The table below lists the ionisation energy, electron affinity, minimum direct gap and surface energy of 18 films with (010) faces, all calculated with HSE06 in the unnamed plane-wave code.

```
crystal,crystal structure,film,ionisation energy (eV),electron affinity (eV),minimum direct gap (eV),surface energy (J/m²)
Ba2ZnAsN(010),P2_1/m,6.2 Å,3.26,2.50,0.849,0.841
Sr2MgSb2(010),Cmc2_1,8.8 Å,3.41,2.05,1.371,0.608
Sr2ZnBiP(010),P2_1/m,8.9 Å,4.30,3.03,1.317,0.747
Pb7Se2S5(010),C2/m,8.5 Å,4.72,3.64,1.079,0.360
YS2(010),C2/m,6.4 Å,5.20,2.65,2.626,0.749
Zn4CdTeSe4(010),Imm2,8.2 Å,5.53,3.59,1.934,0.308
Ag2GeTeS2(010),Imm2,5.9 Å,5.54,4.30,1.240,0.202
Ag2SiTe3(010),Cmc2_1,3.8 Å,5.65,3.61,2.243,0.171
Cd4HgTe4Se(010),Imm2,11.4 Å,5.71,4.19,1.523,0.256
Sc2TeS2(010),Immm,10.1 Å,5.98,3.85,2.232,0.348
InCdAgSe3(010),Cm,6.4 Å,6.01,4.05,1.964,0.322
Ga2In2Te5S(010),Cm,4.2 Å,6.09,4.08,2.053,0.159
CdSiN2(010),Pna2_1,13.3 Å,6.18,3.54,2.992,1.829
ZnGaAgSe3(010),Cm,8.0 Å,6.24,3.75,2.486,0.257
SrN6(010),Fddd,8.6 Å,6.27,1.49,4.904,0.316
ZnCd2Hg2S5(010),Cm,4.1 Å,6.39,3.68,2.711,0.244
Mg2CdSeS2(010),Cmc2_1,7.1 Å,6.84,3.34,3.500,0.457
HfO2(010),Pnma,4.9 Å,8.54,2.33,6.365,0.906
```

With 4.30 eV, Ag2GeTeS2(010) shows the largest electron affinity in the table, while the smallest electron affinity, 1.49 eV, belongs to SrN6(010). There is a general tendency for the electron affinity to be smaller where the surface energy is higher. Compared with SrN6(010), CdSiN2(010) has a higher surface energy (1.829 J/m² vs. 0.316 J/m²) and still a larger electron affinity (3.54 eV vs. 1.49 eV), contrary to the trend. Close agreement in surface energy between InCdAgSe3(010) (0.322 J/m²) and SrN6(010) (0.316 J/m²) is not matched by their electron affinity, which is 4.05 eV and 1.49 eV.